This table reports calculated electron affinity, mean nearest-neighbour distance, band gap and surface energy for 6 films that contain strontium. The calculations were made with PBE in CP2K.

```
crystal        crystal structure   film  electron affinity (eV)  mean nearest-neighbour distance (Å)  band gap (eV)  surface energy (J/m²)
BaSrF4(11-20)               R-3m  4.3 Å                   1.040                                 2.47           5.77                   0.41
SrSiN2(010)               P2_1/c  7.3 Å                   1.564                                 1.91           1.80                   1.44
SrTe(110)              rock salt  4.7 Å                   2.065                                 3.16           2.07                   0.51
SrBrF(100)                P4/nmm  4.2 Å                   2.514                                 2.68           4.76                   0.22
SrAgSeF(100)              P4/nmm  6.3 Å                   3.100                                 2.54           0.53                   0.65
Sr2ZnWO6(010)             P2_1/c  8.4 Å                   3.463                                 1.99           2.42                   1.01
```

At 5.77 eV, the band gap of BaSrF4(11-20) is the largest in the set. The smallest band gap belongs to SrAgSeF(100), with 0.53 eV. Crystals with a larger band gap mostly have a lower surface energy. Compared with SrBrF(100), BaSrF4(11-20) has a larger band gap, 5.77 eV against 4.76 eV. Its surface energy, however, is higher: 0.41 J/m² for BaSrF4(11-20) and 0.22 J/m² for SrBrF(100).